In this example, 10 crystals of space group P-43m are compared. Their minimum direct gaps were calculated with PBE0, using VASP. For the relaxation of the crystal structures, which was done before these calculations, PBE had been used. Unlike the other values, the mean atomic mass is not a calculated result. It is taken from the formula.

```json
[
  {"crystal": "NbCu3S4", "minimum direct gap (eV)": 3.874, "mean atomic mass (u)": 51},
  {"crystal": "Mg4TeSe3", "minimum direct gap (eV)": 3.687, "mean atomic mass (u)": 58},
  {"crystal": "Hf3TiO8", "minimum direct gap (eV)": 5.861, "mean atomic mass (u)": 59},
  {"crystal": "SrLi3AlTe4", "minimum direct gap (eV)": 2.922, "mean atomic mass (u)": 72},
  {"crystal": "SrLi3GaTe4", "minimum direct gap (eV)": 2.197, "mean atomic mass (u)": 77},
  {"crystal": "Ga3InAs4", "minimum direct gap (eV)": 1.210, "mean atomic mass (u)": 78},
  {"crystal": "Ga4SbAs3", "minimum direct gap (eV)": 1.306, "mean atomic mass (u)": 78},
  {"crystal": "Zn4TeSe3", "minimum direct gap (eV)": 2.726, "mean atomic mass (u)": 78},
  {"crystal": "Cd4TeSe3", "minimum direct gap (eV)": 2.044, "mean atomic mass (u)": 102},
  {"crystal": "Hg4TeSe3", "minimum direct gap (eV)": 0.776, "mean atomic mass (u)": 146}
]
```

When the crystals are compared in pairs, the one with the higher mean atomic mass usually has the smaller minimum direct gap. Not all crystals follow the trend, as Cd4TeSe3 and Ga3InAs4 show. The mean atomic mass is higher for Cd4TeSe3 (102 u versus 78 u), but the minimum direct gap of Cd4TeSe3, 2.044 eV, is larger than that of Ga3InAs4, 1.210 eV. If only the 3 crystals that contain gallium are considered, a mean minimum direct gap of 1.571 eV is obtained, compared with 3.127 eV for the remaining crystals. A single element is replaced by the next one down its group in the series Zn4TeSe3 2.726 eV, Cd4TeSe3 2.044 eV, Hg4TeSe3 0.776 eV. At each step, the minimum direct gap falls.